Each of the 6 films with (001) faces in the table has its electron affinity, mean nearest-neighbour distance and surface energy from a calculation with PBE, run in CP2K 2026.2.

```json
[
  {"crystal": "HfO2(001)", "crystal structure": "I4_1/amd", "film": "7.8 Å", "electron affinity (eV)": 2.16, "mean nearest-neighbour distance (Å)": 2.0580, "surface energy (J/m²)": 1.248},
  {"crystal": "ZrO2(001)", "crystal structure": "rutile", "film": "6.5 Å", "electron affinity (eV)": 2.52, "mean nearest-neighbour distance (Å)": 1.9629, "surface energy (J/m²)": 1.323},
  {"crystal": "PbSe(001)", "crystal structure": "rock salt", "film": "6.2 Å", "electron affinity (eV)": 3.31, "mean nearest-neighbour distance (Å)": 2.8430, "surface energy (J/m²)": 0.136},
  {"crystal": "ScN(001)", "crystal structure": "rock salt", "film": "6.7 Å", "electron affinity (eV)": 3.38, "mean nearest-neighbour distance (Å)": 2.2012, "surface energy (J/m²)": 1.194},
  {"crystal": "SnTe(001)", "crystal structure": "rock salt", "film": "19.2 Å", "electron affinity (eV)": 3.80, "mean nearest-neighbour distance (Å)": 3.0348, "surface energy (J/m²)": 0.140},
  {"crystal": "GeO2(001)", "crystal structure": "P4_2/mnm", "film": "7.3 Å", "electron affinity (eV)": 6.89, "mean nearest-neighbour distance (Å)": 1.8628, "surface energy (J/m²)": 2.038}
]
```

In general, the mean nearest-neighbour distance is smaller where the surface energy is higher, though not in every case. The tendency does not hold for SnTe(001) and PbSe(001). The surface energy of SnTe(001) is higher (0.140 J/m² against 0.136 J/m²), but its mean nearest-neighbour distance is larger (3.0348 Å against 2.8430 Å).

A mean surface energy of 1.536 J/m² holds for the 3 crystals that contain oxygen, against 0.490 J/m² for the rest. GeO2(001) has the highest surface energy in the table, 2.038 J/m², and PbSe(001) has the lowest, at 0.136 J/m².